**Properties of crystals of space group P2/m: Young's modulus, bulk modulus and band gap**

Listed here are Young's modulus, bulk modulus and band gap for 6 crystals of space group P2/m. The values were obtained from calculations with PBEsol in GPAW 26.7.0.

```
crystal,Young's modulus (GPa),bulk modulus (GPa),band gap (eV)
KYSO,92,54.47,2.121
ScAl2InN4,365,225.01,1.833
YScIn2N4,253,185.09,1.788
MgScSe2I,35,31.07,1.040
ScAlIn2N4,300,204.92,0.983
YScAl2N4,328,215.59,0.583
```

The band gap is largest for KYSO and smallest for YScAl2N4, with values of 2.121 eV and 0.583 eV respectively. In these data, the band gap gives no clear indication of the bulk modulus. The 3 crystals that contain aluminium have a mean band gap of 1.133 eV, against 1.650 eV for the remaining crystals. Measured band gaps are usually larger than those calculated with PBEsol. Whether all of these crystals can be made is not shown by calculations of this kind, and some exist only on paper.